Results for films with (10-10) faces that contain copper: surface energy and mean nearest-neighbour distance

Runs in UPET with PET-MAD-S 1.6 gave the surface energy and mean nearest-neighbour distance of the 7 films with (10-10) faces that contain copper listed in the table.

```
crystal          crystal structure    film  surface energy (J/m²)  mean nearest-neighbour distance (Å)
CuCl(10-10)               wurtzite   6.6 Å                  0.075                                 2.25
Al6CuPt2(10-10)              P-3m1  14.3 Å                  1.679                                 2.48
Al6Cu2Ru(10-10)              P-3m1  10.6 Å                  1.653                                 2.45
Mg2Cu3Si(10-10)           P6_3/mmc   4.3 Å                  1.378                                 2.53
AlCu(10-10)                   R-3m   6.4 Å                  1.195                                 2.48
Al3Cu2(10-10)                P-3m1  10.8 Å                  1.655                                 2.45
LiCdCu2(10-10)            P6_3/mmc   3.7 Å                  1.333                                 2.49
```

In this table, knowing the mean nearest-neighbour distance of a crystal said little about its surface energy. Mean surface energy: 1.546 J/m² for the 4 crystals that contain aluminium, 0.929 J/m² for the others. The highest surface energy in the table was found for Al6CuPt2(10-10), at 1.679 J/m². The lowest surface energy was that of CuCl(10-10), at 0.075 J/m².